Table of band gap and maximum atomic spin moment for crystals of space group Pm that contain oxygen

We calculated the band gap and maximum atomic spin moment of 9 crystals of space group Pm that contain oxygen. The method was HSE06, and the program was the unnamed code. The results are in the table. Before these calculations, the structures were relaxed with PBEsol. We did not calculate the mean atomic mass. We read it off the chemical formula.

\begin{tabular}{lrrr}
\hline
crystal & band gap (eV) & mean atomic mass (u) & max. spin moment of an atom (μB) \\
\hline
Hf2TiMoO8 & 1.947 & 52 & 1.1 \\
GdY3Sc4O12 & 6.315 & 40 & 6.9 \\
GdY3Ga4O12 & 5.769 & 45 & 6.9 \\
GdY3Al4O12 & 7.321 & 36 & 6.9 \\
Nb2VWO8 & 0.000 & 46 & 1.5 \\
Ti2VWO8 & 0.000 & 38 & 1.4 \\
GdLu4Y3O12 & 6.146 & 66 & 6.9 \\
Mg3CoO4 & 3.270 & 24 & 2.5 \\
Ba2VBiO6 & 0.000 & 63 & 0.5 \\
\hline
\end{tabular}

Band gap and maximum atomic spin moment tended to rise together. A larger band gap usually came with a larger maximum atomic spin moment. The tendency failed for Hf2TiMoO8 and Nb2VWO8. Hf2TiMoO8 had a larger band gap (1.947 eV against 0.000 eV). But its maximum atomic spin moment of 1.1 μB was smaller than the 1.5 μB of Nb2VWO8. Among the crystals that contain gadolinium, 4 in all, the maximum atomic spin moment averaged 6.9 μB. The remaining crystals averaged 1.4 μB.